This entry gives shear modulus, minimum optical phonon frequency, density and maximum zone-centre phonon frequency without LO shift for 11 crystals of space group Cmmm that contain oxygen. The values come from MACE-MPA-0 calculations in MACE 0.3.16.

```
crystal     shear modulus (GPa)  min. optical phonon at Γ (cm⁻¹)  density (g/cm³)  max. phonon at Γ, no LO shift (cm⁻¹)
TaAlO4                    111.2                           124.98              7.1                                800.09
CrSiO4                    118.9                           152.60              4.4                                770.54
NbGaO4                     81.5                           -56.96              5.5                                760.29
Ti2Sn3O10                  89.9                            71.98              5.7                                732.50
Hf2Sn3O10                  90.7                            62.12              7.6                                730.19
Zr2Sn3O10                  84.3                            64.73              6.0                                715.46
Re2SO9                    104.2                          -684.20              5.7                                692.70
BiAsO4                     62.7                            49.35              7.3                                690.20
IrSnO4                     83.1                            96.83              8.7                                682.26
IrRu3O8                    79.2                           142.65              7.8                                605.48
SrCa2Cu3O6                 66.2                            91.13              5.0                                539.73
```

- The shear modulus of CrSiO4 is 118.9 GPa, the highest here. The shear modulus of BiAsO4 is 62.7 GPa, the lowest here.
- Shear modulus and maximum zone-centre phonon frequency without LO shift tend to rise together. Where the shear modulus is higher, the maximum zone-centre phonon frequency without LO shift is mostly higher.
- Compare Re2SO9 with NbGaO4. Re2SO9 has the higher shear modulus (104.2 GPa against 81.5 GPa), but its maximum zone-centre phonon frequency without LO shift is lower (692.70 cm⁻¹ against 760.29 cm⁻¹).
- IrRu3O8 and BiAsO4 also break the trend. IrRu3O8 has the higher shear modulus (79.2 GPa against 62.7 GPa), but its maximum zone-centre phonon frequency without LO shift of 605.48 cm⁻¹ is lower than the 690.20 cm⁻¹ of BiAsO4.

Some frequencies below may be negative. These are imaginary frequencies, and they mean the structure is not stable in this form.